## Calculated bulk modulus and longitudinal speed of sound across crystals that contain nickel

The values of bulk modulus and longitudinal speed of sound in the table come from HISS calculations in the unnamed code on 9 crystals that contain nickel.

| crystal | bulk modulus (GPa) | longitudinal speed of sound (km/s) |
|---|---|---|
| NiSi2 (fluorite) | 175.95 | 7.1 |
| TiNiGe (half-Heusler) | 175.31 | 6.7 |
| NiMo3 (Pm-3n) | 291.35 | 6.6 |
| Ti4Ni3PtGe4 (P-43m) | 176.38 | 6.2 |
| Ti2NiPtGe2 (P-4m2) | 178.01 | 5.8 |
| Sr2NiCuP2 (P-6m2) | 78.35 | 5.3 |
| NiCuPd4Sn2 (Pmmm) | 157.90 | 4.6 |
| Sr2NiCuAs2 (P-6m2) | 68.75 | 4.6 |
| Sr2NiCuSb2 (P-6m2) | 56.55 | 4.0 |

At 7.1 km/s, the longitudinal speed of sound of NiSi2 exceeds that of every other crystal here, and at 4.0 km/s, the longitudinal speed of sound of Sr2NiCuSb2 falls below all the rest. A higher bulk modulus tends to go with a higher longitudinal speed of sound in this set.

One exception involves Ti2NiPtGe2 and TiNiGe. The bulk modulus of Ti2NiPtGe2 is higher (178.01 GPa against 175.31 GPa), but its longitudinal speed of sound is lower (5.8 km/s against 6.7 km/s). Replacing the element by the next one down its group, as in Sr2NiCuP2 5.3 km/s, Sr2NiCuAs2 4.6 km/s, Sr2NiCuSb2 4.0 km/s, decreases the longitudinal speed of sound each time. Splitting the table, we find a mean longitudinal speed of sound of 4.6 km/s for the 4 crystals that contain copper and of 6.5 km/s for all others.